Table of refractive index and minimum direct gap for crystals of three elements

For 12 crystals of three elements, the refractive index and minimum direct gap were calculated with PBE in Quantum ESPRESSO 7.5 and are given in the table. The geometries used here come from an earlier relaxation with PBEsol. Unlike the other columns, the mean atomic mass is not calculated but taken from the formula.

\begin{tabular}{lrrr}
\hline
crystal & long-wavelength refractive index & mean atomic mass (u) & minimum direct gap (eV) \\
\hline
Cs2IBr (Heusler) & 1.806 & 118 & 4.322 \\
BaZrO3 (cubic perovskite) & 2.206 & 55 & 3.442 \\
LiTaO3 (R3c) & 2.237 & 47 & 3.846 \\
BaTiO3 (cubic perovskite) & 2.564 & 47 & 1.980 \\
LaAlO3 (R-3c) & 2.168 & 43 & 4.069 \\
SrTiO3 (cubic perovskite) & 2.482 & 37 & 2.246 \\
TiNF (half-Heusler) & 3.231 & 27 & 2.360 \\
TiSiO4 (F-43m) & 1.607 & 23 & 4.368 \\
AlPO4 (I-4) & 1.466 & 20 & 5.775 \\
ZnBe3O4 (I-42m) & 1.855 & 20 & 4.491 \\
NaNO2 (Imm2) & 1.504 & 17 & 2.617 \\
AlBN2 (P-4m2) & 2.193 & 16 & 3.090 \\
\hline
\end{tabular}

The minimum direct gap tends to fall as the refractive index rises across the table. Compared with NaNO2, LaAlO3 goes against the tendency. Its refractive index is higher (2.168 against 1.504), but its minimum direct gap is larger (4.069 eV against 2.617 eV). For the 4 crystals that contain titanium, the mean minimum direct gap is 2.739 eV, against 3.957 eV for the rest. The values of minimum direct gap span from 5.775 eV for AlPO4 down to 1.980 eV for BaTiO3.